## On the volume per atom, elastic constant C11 and minimum direct gap of crystals of space group P6_3/mmc

Calculations with optB88-vdW in CP2K provide the volume per atom, elastic constant C11 and minimum direct gap of the 6 crystals of space group P6_3/mmc gathered in the table below.

| crystal | volume per atom (Å³) | C11 (GPa) | minimum direct gap (eV) |
|---|---|---|---|
| MoSe2 | 21.6 | 162.1 | 1.314 |
| WSe2 | 21.3 | 180.9 | 1.445 |
| InSe | 31.0 | 59.6 | 0.177 |
| LiTaTe2 | 23.2 | 114.7 | 0.753 |
| LiTaSe2 | 18.4 | 159.0 | 1.375 |
| Si | 20.4 | 183.8 | 1.402 |

The minimum direct gap and the elastic constant C11 tend to go together: where the minimum direct gap is larger, the elastic constant C11 is mostly higher as well. Compare WSe2 and Si. Although the minimum direct gap of WSe2 is larger (1.445 eV against 1.402 eV), its elastic constant C11 (180.9 GPa) is lower than the 183.8 GPa of Si.